Below are outward shift of the neighbours and maximum shift of a host atom for 12 point defects in crystals that contain chlorine. The values come from PBE+D3(BJ) calculations run in the unnamed code.

```
crystal,crystal structure,defect,mean outward shift of neighbours (Å),max. shift of a host atom (Å)
LiBiBr2Cl2,Cmmm,"Li vacancy, cell of 23 atoms",0.10,0.16
MgCl2,CdI2 type,"Cl vacancy, cell of 26 atoms",-0.04,0.07
ZrPCl,P3m1,"Cl vacancy, +2.4% biaxial strain in the (0001) plane, cell of 26 atoms",0.14,0.17
HfNCl,R-3m,"Cl-on-N antisite, +1.6% biaxial strain in the (0001) plane, cell of 24 atoms",0.31,0.33
TiCl3,R-3,"Ti vacancy, cell of 31 atoms",0.05,0.23
VBrCl,Cm,"Cl-on-Br antisite, cell of 36 atoms",-0.02,0.03
Ta2Br5Cl3,Cm,"Br vacancy (site 2 of 3), cell of 29 atoms",0.46,0.51
Nb2Br5Cl3,Cm,"Cl vacancy (site 2 of 3), cell of 29 atoms",0.30,0.35
ScCl3,R-3,"Sc vacancy, +1.5% biaxial strain in the (0001) plane, cell of 31 atoms",-0.18,0.30
CdCl2,R-3m,"Cl vacancy, cell of 47 atoms",-0.14,0.15
Ru2Br3Cl3,Pm,"Cl vacancy (site 4 of 6), cell of 31 atoms",0.11,0.17
AlCl3,C2/m,"Cl vacancy (site 2 of 2), +2.4% biaxial strain in the (001) plane, cell of 31 atoms",0.00,0.16
```

Of all entries, the Br vacancy in Ta2Br5Cl3 shows the largest outward shift of the neighbours (0.46 Å) and the Sc vacancy in ScCl3 the smallest (−0.18 Å). Crystals with a larger maximum shift of a host atom mostly have a larger outward shift of the neighbours as well. The Sc vacancy in ScCl3 and the Li vacancy in LiBiBr2Cl2 go against this. The Sc vacancy in ScCl3 has the larger maximum shift of a host atom (0.30 Å against 0.16 Å), yet its outward shift of the neighbours is smaller: −0.18 Å against 0.10 Å. Of the crystals listed, 5 contain bromine. For them the outward shift of the neighbours averages 0.19 Å. The remaining crystals average 0.02 Å.